The table lists the volume per atom, formation energy and density of 15 crystals of space group P4/mmm, calculated with LDA in VASP 6.6.1. Mean atomic masses are taken from the formulas, not from the calculations.

| crystal | volume per atom (Å³) | formation energy (eV/atom) | density (g/cm³) | mean atomic mass (u) |
|---|---|---|---|---|
| TiNbN2 | 9.8 | -1.7136 | 7.2 | 42 |
| Al2SnPbO6 | 10.1 | -2.2734 | 7.8 | 48 |
| MnFeNi6 | 10.3 | -0.0419 | 9.3 | 58 |
| NiCu | 10.4 | 0.0367 | 9.7 | 61 |
| Ba2TaAlO6 | 12.5 | -3.3782 | 7.7 | 58 |
| Sr2ZrTiO6 | 12.7 | -3.6108 | 5.4 | 41 |
| ZrRuPb2O6 | 12.8 | -2.0163 | 9.1 | 70 |
| Li5MoAs2N | 12.8 | -0.6028 | 4.2 | 33 |
| VW2MoSi8 | 13.0 | -0.4930 | 7.9 | 62 |
| NbMo | 16.4 | 0.2030 | 9.6 | 94 |
| Sc2HfFe | 17.6 | -0.0685 | 7.6 | 81 |
| SrNbTeO2 | 18.8 | -1.9675 | 6.0 | 68 |
| Ga5Sb4As | 21.1 | 0.1375 | 7.2 | 91 |
| GeSnTe2 | 28.1 | -0.1572 | 6.6 | 112 |
| Tl2IBr | 36.2 | -0.8516 | 7.1 | 154 |

Where the mean atomic mass is higher, the volume per atom is mostly larger too. MnFeNi6 and Li5MoAs2N depart from this. MnFeNi6 has the higher mean atomic mass (58 u against 33 u), yet its volume per atom is smaller (10.3 Å³ against 12.8 Å³).

LDA usually gives volumes slightly smaller than measured, and so densities slightly too high. Not all of these crystals need be attainable in practice. Calculations of this type cannot decide that, and some exist only on paper.